### Calculated density and volume per atom of crystals of space group P4/mmm that contain nitrogen

Given below are density and volume per atom of 13 crystals of space group P4/mmm that contain nitrogen, as calculated with PBE using VASP 6.6.1. No calculation was needed for the mean atomic mass, which follows directly from the formula.

```
crystal   density (g/cm³)  volume per atom (Å³)  mean atomic mass (u)
TaAl3N4               7.1                  9.30                  39.7
Mg2Si3N               2.0                 19.93                  24.5
TlPdN                 8.4                 21.34                 108.3
Al3Ga3N2              3.4                 19.48                  39.8
MgTi2N3               4.7                  9.51                  27.0
Be2N                  1.6                 10.78                  10.7
GaIn3SbN              6.0                 25.17                  91.7
In2SbN3               4.4                 24.60                  65.6
WSiSN2                7.8                 11.52                  54.4
Ga4As3N               5.9                 18.34                  64.7
ScAl3N4               3.7                 10.34                  22.7
Al2RuCN2              5.4                 10.00                  32.5
La2LuN3               6.6                 20.83                  82.5
```

GaIn3SbN has the largest volume per atom in the table, at 25.17 Å³. TaAl3N4 has the smallest, at 9.30 Å³. A larger volume per atom mostly goes with a higher mean atomic mass here.

The trend is not followed by Be2N and TaAl3N4. The volume per atom of Be2N is larger (10.78 Å³, against 9.30 Å³ for TaAl3N4), while the mean atomic mass of Be2N, at 10.7 u, is lower than the 39.7 u of TaAl3N4. Averaged over the 3 crystals that contain gallium, the volume per atom is 21.00 Å³. Over the remaining crystals it is 14.81 Å³.